# Calculated elastic constant C13, shear modulus and elastic constant C33 of crystals that contain oxygen

We calculated the elastic constant C13, shear modulus and elastic constant C33 of 11 crystals that contain oxygen using PET-OMat-S as implemented in UPET 0.3.1, and the results are collected in the following table.

| crystal | C13 (GPa) | shear modulus (GPa) | C33 (GPa) |
|---|---|---|---|
| CdCuO2 (P-4m2) | 75 | 30.1 | 82 |
| YbMnO2 (R-3m) | 57 | 46.2 | 161 |
| Mg2WGeO6 (R3) | 68 | 51.2 | 204 |
| Ba3Sn2O7 (I4/mmm) | 67 | 60.5 | 193 |
| Li2NbBiO6 (R3) | 69 | 64.2 | 205 |
| Ca4Mn2Ga2O11 (P4/mmm) | 66 | 66.5 | 217 |
| AlGaIn2O6 (P-6m2) | 121 | 80.1 | 274 |
| TiCr3O6 (R3) | 110 | 89.1 | 244 |
| Sr2ZrVO6 (P4/mmm) | 77 | 94.4 | 328 |
| ReMoO6 (P4/mbm) | 25 | 115.3 | 545 |
| ReTcO6 (P4/mmm) | 53 | 119.6 | 569 |

The shear modulus and the elastic constant C33 tend to increase together, so that crystals whose shear modulus is higher mostly show a higher elastic constant C33. For Ba3Sn2O7 and Mg2WGeO6 the tendency does not hold. With 60.5 GPa, the shear modulus of Ba3Sn2O7 is higher than the 51.2 GPa of Mg2WGeO6, yet its elastic constant C33, 193 GPa, is lower than 204 GPa. Of all entries, ReTcO6 shows the highest elastic constant C33, 569 GPa, and CdCuO2 the lowest, 82 GPa.